Results for crystals that contain lead, band gaps

Calculated band gaps are given for 7 crystals that contain lead. The calculations were done with r2SCAN+D3(BJ) in VASP 6.6.1. For the structures, an earlier relaxation with PBE+D3(BJ) was used. No calculation gives the mean atomic mass. It is read from the formula.

| crystal | band gap (eV) | mean atomic mass (u) |
|---|---|---|
| CdPbSeS (P-6m2) | 0.00 | 107.66 |
| SiSnPb2Cl12 (C2) | 2.79 | 61.66 |
| SiPbN2 (P3m1) | 1.01 | 65.82 |
| SiPbAs2 (P3m1) | 0.00 | 96.28 |
| SiPbP2 (P3m1) | 0.36 | 74.31 |
| SiGe2Pb3Cl18 (R32) | 2.47 | 59.71 |
| Pb2CO2 (I-4m2) | 0.00 | 91.68 |

In most cases, a higher mean atomic mass goes with a smaller band gap. Exceptions may occur. Against this tendency, the band gap of SiSnPb2Cl12 (2.79 eV) is larger than that of SiGe2Pb3Cl18 (2.47 eV), although SiSnPb2Cl12 has a higher mean atomic mass (61.66 u against 59.71 u). For SiPbN2 1.01 eV, SiPbP2 0.36 eV, SiPbAs2 0.00 eV, a single element moves down its group. Each step lowers the band gap.